Using VASP with PBEsol, the formation energy and density of states near the Fermi level were computed for 12 crystals that contain aluminium. The table below summarises the results.

```
crystal    structure  formation energy (eV/atom)  DOS within 0.2 eV of the Fermi level (states/eV per atom)
Ti2NbAl6        C222                     −0.1332                                                       1.07
TiAl2Ni       Pmn2_1                     −0.4377                                                       0.72
Hf2AlC          Imm2                     −0.2877                                                       0.59
Al3InSb4       Pm-3m                      0.0542                                                       0.57
Al4Co2Ni          Cm                     −0.4632                                                       0.49
TaAl2Ru3      P4/mmm                     −0.6487                                                       0.36
Zn2Al3          Immm                      0.0284                                                       0.35
Al3Pt           Cmmm                     −0.4836                                                       0.32
AlGaBi2        P-4m2                      0.0879                                                       0.30
AlIn2Sb2N         Cm                     −0.0548                                                       0.13
Al4SbP2N        Pmm2                     −0.4923                                                       0.11
AlGa4P2N3        R3m                     −0.4421                                                       0.05
```

No clear relation between the density of states near the Fermi level and the formation energy was apparent in this table. The formation energy ranged from −0.6487 eV/atom for TaAl2Ru3 to 0.0879 eV/atom for AlGaBi2.